Here we look at 10 films that contain oxygen. For each one, PBE calculations in CP2K 2026.2 gave the ionisation energy and minimum direct gap shown in the table. The structures used here come from an earlier relaxation with PBEsol, a different method.

| crystal | crystal structure | film | ionisation energy (eV) | minimum direct gap (eV) |
|---|---|---|---|---|
| ZrO2(100) | P4_2/nmc | 5.4 Å | 4.796 | 2.6 |
| Mg3ZnO4(11-20) | R-3m | 7.5 Å | 4.717 | 1.3 |
| Sc2O3(0001) | P-3m1 | 5.5 Å | 7.152 | 4.0 |
| CaSc2ZrO6(010) | P2_1/c | 5.1 Å | 5.164 | 3.5 |
| Mg3Zn2O5(100) | C2/m | 17.3 Å | 4.131 | 0.2 |
| ScAlO3(001) | Pnma | 7.4 Å | 6.606 | 3.7 |
| CaAlInO4(11-20) | R3m | 6.8 Å | 5.133 | 2.1 |
| HfTiO4(001) | P2/c | 5.0 Å | 5.986 | 2.9 |
| NaLiAl2O4(010) | C2/m | 4.3 Å | 5.001 | 2.4 |
| Al2O3(001) | C2/m | 21.9 Å | 6.782 | 2.8 |

The highest ionisation energy in the table belongs to Sc2O3(0001) (7.152 eV), the lowest to Mg3Zn2O5(100) (4.131 eV). There is a clear tendency in the table. Crystals whose minimum direct gap is larger usually have an ionisation energy that is higher. An exception is ZrO2(100): its minimum direct gap is larger than that of CaAlInO4(11-20) (2.6 eV against 2.1 eV), yet its ionisation energy is lower (4.796 eV against 5.133 eV).